**Minimum direct gaps of crystals of three elements**

For 11 crystals of three elements, the minimum direct gaps were calculated with LDA using FLEUR MaX-R8.1. The values are given below. The crystal structures had been relaxed beforehand with r2SCAN, a different method from the one used here. No calculation is needed for the mean atomic mass, which is fixed by the formula of each crystal.

| crystal | structure | minimum direct gap (eV) | mean atomic mass (u) |
|---|---|---|---|
| InTlTe2 | I4/mcm | 0.6 | 143.6 |
| CsCdBr3 | cubic perovskite | 0.8 | 97.0 |
| Y5GaN6 | P-6m2 | 1.0 | 49.9 |
| AlGaTe5 | I-4 | 1.4 | 105.0 |
| ZnSnO3 | R32 | 1.3 | 46.4 |
| MgCd2Te3 | P3m1 | 0.8 | 105.3 |
| ZrSiO4 | R-3m | 1.4 | 30.6 |
| HfSnO4 | Cmmm | 2.3 | 60.2 |
| GaTlTe2 | I4/mcm | 0.5 | 132.3 |
| ZrMnO3 | R3c | 1.6 | 38.8 |
| ScInO3 | C2/m | 2.9 | 41.6 |

- Minimum direct gap and mean atomic mass run roughly against each other: the crystals with a larger minimum direct gap mostly have a lower mean atomic mass.
- Exceptions exist, such as AlGaTe5 compared with Y5GaN6. The minimum direct gap of AlGaTe5 (1.4 eV) is larger than that of Y5GaN6 (1.0 eV), but its mean atomic mass (105.0 u) is higher than 49.9 u.
- The smallest minimum direct gap is obtained for GaTlTe2 (0.5 eV) and the largest minimum direct gap for ScInO3 (2.9 eV).
- A mean minimum direct gap of 1.9 eV is obtained for the 5 crystals that contain oxygen, compared with 0.8 eV for the others.